Listed are 15 point defects in crystals that contain calcium and their defect formation energy and maximum gap near the Fermi level. The calculations used PBE and were carried out in VASP.

| crystal | crystal structure | defect | defect formation energy (eV) | max. gap near the Fermi level (eV) |
|---|---|---|---|---|
| CaClF | – | F vacancy (site 1 of 3), sheet, cell of 35 atoms | 6.285 | 5.0 |
| CaH2CClO3 | C2/m | Ca vacancy, cell of 31 atoms | 7.546 | 3.6 |
| CaO | I4/mmm | Li interstitial, +3% biaxial strain in the (001) plane, cell of 33 atoms | 2.610 | 3.5 |
| Sr2CaO3 | P-3m1 | Ca-on-Sr antisite, −2.4% biaxial strain in the (0001) plane, cell of 24 atoms | -0.456 | 3.3 |
| CaH2O2 | – | O vacancy, sheet, cell of 34 atoms | 4.046 | 3.1 |
| CaCN2 | R-3m | C-on-N antisite, cell of 32 atoms | 3.793 | 3.0 |
| Ca4Al6O13 | I-43m | O vacancy (4-fold site), cell of 45 atoms | 5.886 | 2.7 |
| CaH2 | Pnma | Ca vacancy, cell of 23 atoms | 3.603 | 2.5 |
| CaLaAlO4 | I4mm | O vacancy (next to 2 Al), cell of 34 atoms | 6.139 | 2.3 |
| CaZnPI | R3m | Ca-on-Zn antisite, cell of 28 atoms | -2.256 | 1.5 |
| CaCrO4 | I4_1/amd | Cr-on-Ca antisite, cell of 36 atoms | 4.727 | 1.4 |
| Ca6BiPCl6 | P4/mmm | Cl vacancy (site 2 of 3), cell of 27 atoms | 4.360 | 1.0 |
| Ca4BiPO | I4mm | O vacancy, cell of 34 atoms | 6.347 | 0.5 |
| Ca6SbAsN2 | Fm-3m | O interstitial, cell of 31 atoms | -2.471 | 0.3 |
| CaPtO3 | Cmcm | O vacancy (4-fold site), cell of 29 atoms | 2.664 | 0.2 |

The F vacancy in CaClF has the largest maximum gap near the Fermi level in the table, 5.0 eV. The smallest maximum gap near the Fermi level belongs to the O vacancy in CaPtO3, at 0.2 eV. Knowing the defect formation energy of a crystal here says little about its maximum gap near the Fermi level. The 3 crystals that contain phosphorus have a mean maximum gap near the Fermi level of 1.0 eV. For the others, the mean is 2.6 eV. The F vacancy in CaClF and the O vacancy in Ca4BiPO have nearly the same defect formation energy, 6.285 eV and 6.347 eV, but clearly different maximum gaps near the Fermi level: 5.0 eV and 0.5 eV. Each defect is neutral, and its energy assumes that atoms are exchanged with the pure elements.